The table below lists ionisation energy, minimum direct gap and electron affinity for 8 films that contain silicon, all calculated at the r2SCAN+D3(BJ) level with GPAW 26.7.0. All structures come from an earlier relaxation with PBEsol.

| crystal | crystal structure | film | ionisation energy (eV) | minimum direct gap (eV) | electron affinity (eV) |
|---|---|---|---|---|---|
| SrSi2(11-20) | R-3m | 5.8 Å | 2.1 | 0.2 | 1.900 |
| SiC(110) | zinc blende | 4.6 Å, H-capped | 5.5 | 3.3 | 2.349 |
| GeSiC2(11-20) | R3m | 9.5 Å, H-capped | 5.0 | 2.5 | 2.462 |
| SiGeSn2(11-20) | R3m | 4.3 Å, H-capped | 5.1 | 2.2 | 3.048 |
| Si2Sn(11-20) | P3m1 | 6.2 Å, H-capped | 4.9 | 1.7 | 3.228 |
| Si3N4(0001) | P6_3/m | 5.8 Å | 6.4 | 2.8 | 3.573 |
| SiGeO4(100) | P2_1 | 4.4 Å | 8.8 | 5.1 | 3.759 |
| BeSiP2(11-20) | R3m | 7.2 Å | 5.7 | 1.1 | 5.014 |

Crystals with a larger minimum direct gap mostly have a higher ionisation energy as well, though not in every case. The trend does not hold for GeSiC2(11-20) and BeSiP2(11-20). Although GeSiC2(11-20) has the larger minimum direct gap (2.5 eV against 1.1 eV), its ionisation energy is lower: 5.0 eV against 5.7 eV. The largest minimum direct gap in the table belongs to SiGeO4(100), at 5.1 eV, and the smallest to SrSi2(11-20), at 0.2 eV. The 3 crystals that contain germanium have a mean minimum direct gap of 3.3 eV, and the others one of 1.8 eV.